**Table of maximum atomic spin moments for crystals that contain oxygen**

None of the numbers below were measured. The maximum atomic spin moments of these 10 crystals that contain oxygen were calculated with r2SCAN in VASP 6.6.1. The crystal structures were relaxed beforehand with PBE+U, a different method from the one used for these values. The mean atomic mass is not a calculated result. It follows directly from each crystal's formula.

```
crystal                max. spin moment of an atom (μB)  mean atomic mass (u)
Na14MnCoO9 (P3)                                    4.38                  23.2
Mn2CrTlO6 (P2_1/c)                                 3.78                  46.2
Sr3CrPdO6 (C2/c)                                   3.60                  47.0
LiFeWO4 (P4_322)                                   3.58                  44.4
CsRbFeO2 (P2_12_12_1)                              3.48                  61.2
Ca3CoGe2O8 (C2/c)                                  2.70                  32.3
V8TlO13 (P1)                                       1.81                  37.3
SrNb2V2O9 (Aea2)                                   1.79                  37.1
K2Ni3O4 (C2/c)                                     1.60                  35.4
BaSr2V3O9 (C222_1)                                 1.14                  40.6
```

In this table, mean atomic mass and maximum atomic spin moment show no clear connection. Averaged over the 3 crystals that contain vanadium, the maximum atomic spin moment is 1.58 μB. Averaged over all the others, it is 3.30 μB. Of all the crystals here, Na14MnCoO9 has the largest maximum atomic spin moment (4.38 μB) and BaSr2V3O9 the smallest (1.14 μB).